Computed density, mean nearest-neighbour distance and formation energy for crystals of space group R3m that contain tellurium

For 18 crystals of space group R3m that contain tellurium, we calculate the density, mean nearest-neighbour distance and formation energy with SevenNet-0, running the calculations in SevenNet, and collect the results in the table below. The formula alone fixes the mean atomic mass, so this column is not a computed result.

```
crystal      mean atomic mass (u)  density (g/cm³)  mean nearest-neighbour distance (Å)  formation energy (eV/atom)
CrAgTeSe                       92             6.45                                 2.66                      -0.276
CdHgTeSe                      130             6.44                                 2.76                      -0.359
Sn4PbTe4S                     122             6.41                                 3.12                      -0.357
ZnCd2Hg2Te5                   133             6.28                                 2.82                      -0.357
CdHgTeS                       118             6.25                                 2.66                      -0.342
ZnCoTe2                        95             5.99                                 2.53                      -0.183
GeSn4Te4S                     109             5.87                                 2.96                      -0.275
Cd3PbTe4                      132             5.64                                 2.90                      -0.445
Cd2TeSe                       108             5.41                                 2.74                      -0.544
Zn5Te4Se                       92             5.37                                 2.62                      -0.526
ZnCd3TeSe3                     96             5.35                                 2.60                      -0.598
MnZnTe2                        94             5.05                                 2.71                      -0.300
Zn2TeS                         73             4.87                                 2.46                      -0.576
Mg2ZnCd2Te5                    98             4.74                                 2.79                      -0.649
Mg3HgTe4                       98             4.64                                 2.82                      -0.718
TiSn3TeS7                      63             4.32                                 2.54                      -0.582
Al2TeC                         48             4.17                                 2.13                      -0.009
Mg2TeS                         52             3.05                                 2.56                      -1.103
```

The largest mean nearest-neighbour distance belongs to Sn4PbTe4S (3.12 Å) and the smallest to Al2TeC (2.13 Å). Crystals with a larger mean nearest-neighbour distance mostly have a higher mean atomic mass as well. With a mean nearest-neighbour distance of 2.79 Å, Mg2ZnCd2Te5 outranks CdHgTeS at 2.66 Å. Its mean atomic mass, however, comes out lower: 98 u for Mg2ZnCd2Te5 against 118 u for CdHgTeS. The mean nearest-neighbour distance barely separates ZnCoTe2 (2.53 Å) from Mg2TeS (2.56 Å). The mean atomic mass does, with 95 u against 52 u.

Whether every one of these crystals can be made is a question such calculations leave open. Some exist only on paper.